Calculated Poisson's ratio and density of crystals that contain nitrogen

The table below gives calculated Poisson's ratio and density for 15 crystals that contain nitrogen, obtained with MACE-MPA-0 as implemented in MACE.

```
crystal            Poisson's ratio  density (g/cm³)
Zn2SiSnN4 (Pc)               0.287            5.645
Zr2MoN3 (Immm)               0.354            7.633
Zr2TiNbN4 (Pmmm)             0.314            6.933
CrMo2N3 (R-3)                0.293            8.372
In6P5N (P31m)                0.327            4.893
Ta2MoN3 (P-6)                0.391           12.628
Al2Ga6As7N (P3m1)            0.331            4.749
AlIn2AsN2 (Imm2)             0.339            5.672
Sc3TlN (Pm-3m)               0.193            6.493
Al2In2Sb3N (Cmm2)            0.368            5.219
Th2ZnN3 (Immm)               0.281           10.608
Y6ScAlN8 (P2/m)              0.242            5.469
Sc3Al3Ga2N8 (Pm)             0.304            3.958
TaMoN2 (Imm2)                0.321           12.011
Hf2SN (Pmm2)                 0.297           11.341
```

Of the crystals listed, Sc3Al3Ga2N8 has the lowest density (3.958 g/cm³) and Ta2MoN3 the highest (12.628 g/cm³). Across these entries, density does not follow Poisson's ratio in any obvious way. Although their Poisson's ratio is almost identical, 0.327 for In6P5N and 0.321 for TaMoN2, the two differ markedly in density: 4.893 g/cm³ against 12.011 g/cm³.